Each row is one of 10 crystals that contain aluminium. The columns give the maximum zone-centre phonon frequency without LO shift, minimum optical phonon frequency and volume per atom. These were calculated in SIESTA 5.4.2 with PBE.

| crystal | max. phonon at Γ, no LO shift (cm⁻¹) | min. optical phonon at Γ (cm⁻¹) | volume per atom (Å³) |
|---|---|---|---|
| YAlAu (half-Heusler) | 205 | 140 | 24.0 |
| AlCuRu (half-Heusler) | 262 | 180 | 16.3 |
| AlGaIn2Se6 (P-6m2) | 337 | -124 | 25.9 |
| Al2Rh (P4/mmm) | 355 | 184 | 17.2 |
| AlTlAsP (P3m1) | 360 | 52 | 26.1 |
| Al2CuRh (P4/mmm) | 361 | 126 | 13.6 |
| Al2SbP (P-4m2) | 376 | 101 | 25.5 |
| AlSbAsP (P3m1) | 470 | 41 | 28.3 |
| AlSbP2 (R3m) | 473 | 54 | 27.0 |
| LiAlO2 (R-3m) | 714 | 228 | 8.4 |

The minimum optical phonon frequency and the volume per atom tend to move in opposite directions. A higher minimum optical phonon frequency mostly goes with a smaller volume per atom. The tendency does not hold for Al2Rh and Al2CuRh. The minimum optical phonon frequency of Al2Rh is higher (184 cm⁻¹, against 126 cm⁻¹ for Al2CuRh). Its volume per atom is larger (17.2 Å³, against 13.6 Å³). Mean volume per atom of the 4 crystals that contain phosphorus: 26.7 Å³. Mean volume per atom of the others: 17.6 Å³. The volume per atom is largest for AlSbAsP (28.3 Å³) and smallest for LiAlO2 (8.4 Å³). With PBE, volumes usually come out slightly too large. Densities come out slightly too low. If a phonon frequency in the table is negative, read it as imaginary. This means the structure is not stable in this form.